Crystals of space group P3m1 that contain nitrogen: calculated volume per atom and density of states near the Fermi level

For this exercise we took 18 crystals of space group P3m1 that contain nitrogen and calculated their volume per atom and density of states near the Fermi level with PBEsol, using Quantum ESPRESSO. The results are in the table. The mean atomic mass in the table was not a result of the calculations. It followed directly from the chemical formula.

```
crystal     mean atomic mass (u)  volume per atom (Å³)  DOS within 0.2 eV of the Fermi level (states/eV per atom)
In3AsN2                    74.57                  19.0                                                        0.2
ZrHfNbN3                   67.44                  11.2                                                        0.3
Ga2InSbN2                  67.34                  16.7                                                        0.2
VWCN                       65.20                   9.5                                                        0.5
Ga3As2N                    62.17                  18.7                                                        0.1
NbMo3C2N2                  54.10                  10.3                                                        0.3
ZrMoCN                     53.30                  11.3                                                        0.7
Ti2WCN2                    53.27                   9.7                                                        0.4
Ga3AsN2                    52.02                  14.7                                                        0.1
AlGa3As2N2                 51.75                  16.4                                                        0.1
Ga4AsN3                    49.48                  13.7                                                        0.2
TiNb2CN2                   45.62                  10.3                                                        0.4
Zr2VCN2                    45.57                  10.9                                                        0.4
NbCr2MoN4                  43.61                   9.0                                                        0.5
NbCrCN                     42.73                   9.5                                                        0.5
Nb2V2CN3                   42.72                   9.7                                                        0.5
Al2GaAsN2                  37.77                  13.8                                                        0.2
MgCuNF                     30.21                  13.3                                                        1.2
```

The volume per atom and the density of states near the Fermi level tended to move in opposite directions. Crystals whose volume per atom was larger mostly had a density of states near the Fermi level that was lower. The trend breaks for MgCuNF and Ti2WCN2. Although the volume per atom of MgCuNF is larger (13.3 Å³, compared with 9.7 Å³ for Ti2WCN2), the density of states near the Fermi level of MgCuNF is higher (1.2 states/eV per atom, compared with 0.4 states/eV per atom). It was also useful to average by group. For the 6 crystals that contain arsenic, the mean volume per atom came to 16.1 Å³, compared with 10.9 Å³ for the remaining crystals. The volume per atom was largest for In3AsN2 at 19.0 Å³ and smallest for NbCr2MoN4 at 9.0 Å³.